Here are 12 crystals of two elements with their Fermi velocity, net spin moment per atom and degree of spin polarisation near the Fermi level. The values come from AM05 calculations run in SIESTA. These runs start from structures that PBEsol had already relaxed. Mean atomic mass is listed for reference. It follows from the formula.

```
crystal             mean Fermi velocity (×10⁵ m/s)  net moment per atom (μB)  degree of spin polarisation (%)  mean atomic mass (u)
Fe2Co (Fmmm)                                 3.478                     2.230                               30                    57
MnSe (NiAs type)                             3.454                     1.993                                4                    67
MnN (rock salt)                              5.108                     1.331                               15                    34
Mn3Ge (Cu3Au type)                           1.874                     1.242                               65                    59
FeNi3 (Cu3Au type)                           3.278                     1.178                               58                    58
CoPt (Pmma)                                  3.143                     1.152                               60                   127
CoCu (R-3m)                                  3.307                     0.784                               65                    61
CoCu (C2/m)                                  3.004                     0.764                               60                    61
NiPt (WC type)                               2.417                     0.531                               75                   127
FeSi (rock salt)                             2.469                     0.521                               58                    42
FeSi (zinc blende)                           1.960                     0.470                               68                    42
CoGe (CsCl type)                             3.024                     0.318                               47                    66
```

The highest Fermi velocity belongs to MnN (5.108 ×10⁵ m/s), the lowest to Mn3Ge (1.874 ×10⁵ m/s). On the whole, degree of spin polarisation near the Fermi level goes down as Fermi velocity goes up: where the Fermi velocity is higher, the degree of spin polarisation near the Fermi level tends to be lower. This does not hold for CoCu (R-3m) and FeSi (rock salt), though: the Fermi velocity of CoCu (R-3m) is higher (3.307 ×10⁵ m/s compared with 2.469 ×10⁵ m/s), yet its degree of spin polarisation near the Fermi level is higher than that of FeSi (rock salt) (65 % compared with 58 %). NiPt and Mn3Ge are another exception: NiPt has the higher Fermi velocity (2.417 ×10⁵ m/s against 1.874 ×10⁵ m/s), yet its degree of spin polarisation near the Fermi level is higher (75 % against 65 %).